### Calculated change in volume per atom, distance to the site's neighbours, substitution energy and density of states near the Fermi level for indium-doped crystals

This table gives the change in volume per atom, distance to the site's neighbours, substitution energy and density of states near the Fermi level of 12 indium-doped crystals. The values are results of calculations with PBE in the unnamed code.

| crystal | crystal structure | defect | change in volume (%) | mean distance to neighbours (Å) | substitution energy (eV) | DOS within 0.4 eV of the Fermi level (states/eV per atom) |
|---|---|---|---|---|---|---|
| Hf6NiSb2 | P-62m | In-doped, cell of 27 atoms | 0.2 | 3.001 | 1.3 | 0.72 |
| Ti3VSi2Ge2 | Pmmm | In-doped, cell of 32 atoms | 1.2 | 2.840 | 1.3 | 0.71 |
| SrHg | CsCl type | In-doped, cell of 32 atoms | 0.4 | 3.506 | 0.2 | 0.69 |
| LiZnFe2As2 | P4mm | In-doped, cell of 24 atoms | 2.7 | 2.771 | 1.7 | 0.63 |
| Y2ZnPt | P4/mmm | In-doped, cell of 32 atoms | 1.2 | 3.334 | -0.2 | 0.61 |
| Tl | hcp | In-doped, −1% biaxial strain in the (0001) plane, cell of 36 atoms | -0.1 | 3.514 | 0.0 | 0.47 |
| CoNiRuGe6 | P3m1 | In-doped, cell of 36 atoms | 0.6 | 2.870 | -0.1 | 0.42 |
| SrAl2GaSi | P-3m1 | In-doped, cell of 40 atoms | 1.1 | 2.807 | 0.4 | 0.31 |
| TiTaNbSi6 | P2 | In-doped, cell of 36 atoms | 1.9 | 2.787 | 1.9 | 0.29 |
| Li3Ag3Sn2 | Pmm2 | In-doped, cell of 32 atoms | 0.0 | 2.978 | 0.2 | 0.28 |
| LiAl | Fd-3m | In-doped, cell of 32 atoms | 3.0 | 2.841 | 1.2 | 0.22 |
| Ge3Sn | R3m | In-doped, cell of 28 atoms | 1.6 | 2.725 | 0.7 | 0.17 |

On the whole, the distance to the site's neighbours is smaller where the change in volume per atom is larger. This is a tendency, not a law. Compare In-doped LiAl and In-doped Ge3Sn. The change in volume per atom of In-doped LiAl is larger, at 3.0 % against 1.6 %. Yet its distance to the site's neighbours is larger: 2.841 Å against 2.725 Å. Of the crystals listed, 3 contain lithium. Their mean change in volume per atom is 1.9 %. The mean for the remainder is 0.9 %. Here the defects carry no charge. Their energies are referenced to the pure elements, with which atoms are exchanged.